For this exercise we took 10 selenium-doped crystals and calculated their substitution energy, distance to the site's neighbours, change in volume per atom and density of states near the Fermi level with PBEsol, using the unnamed plane-wave code. The results are in the table.

```
crystal   crystal structure                      defect  substitution energy (eV)  mean distance to neighbours (Å)  change in volume (%)  DOS within 0.4 eV of the Fermi level (states/eV per atom)
BaRuO3             P6_3/mmc  Se-doped, cell of 30 atoms                      4.05                             2.35                  5.10                                                      0.702
SrZn2Sb2              P-3m1  Se-doped, cell of 30 atoms                     −0.57                             2.70                 −0.82                                                      0.130
RbCd4As3               R-3m  Se-doped, cell of 32 atoms                     −0.34                             2.98                  0.97                                                      0.110
Hf5Te4                 I4/m  Se-doped, cell of 27 atoms                     −0.61                             2.78                 −1.03                                                      0.549
Ti2InN             P6_3/mmc  Se-doped, cell of 32 atoms                      4.01                             2.34                  4.49                                                      0.565
CaCuO2               P4/mmm  Se-doped, cell of 32 atoms                      4.20                             2.18                  6.52                                                      0.222
BaN2                   C2/c  Se-doped, cell of 24 atoms                      0.83                             1.81                  4.90                                                      0.504
Ti2N               I4_1/amd  Se-doped, cell of 30 atoms                      4.90                             2.32                  5.04                                                      0.531
Sb3Te2                 R-3m  Se-doped, cell of 65 atoms                     −0.16                             3.14                 −0.39                                                      0.500
Ba2IrO4              I4/mmm  Se-doped, cell of 35 atoms                      2.98                             2.40                  3.97                                                      0.478
```

When we sorted the crystals by distance to the site's neighbours, the change in volume per atom mostly went the other way: where the distance to the site's neighbours was larger, the change in volume per atom was usually smaller. The trend did not hold for every pair. Se-doped BaRuO3 had the larger distance to the site's neighbours (2.35 Å against 1.81 Å), yet its change in volume per atom (5.10 %) was larger than that of Se-doped BaN2 (4.90 %).

We found a further exception when we compared Se-doped RbCd4As3 with Se-doped SrZn2Sb2. The distance to the site's neighbours of Se-doped RbCd4As3 was larger, at 2.98 Å against 2.70 Å, while its change in volume per atom was larger, at 0.97 % against −0.82 %. Among the crystals, 3 contain nitrogen. Their mean distance to the site's neighbours was 2.16 Å, while the others had a mean distance to the site's neighbours of 2.65 Å.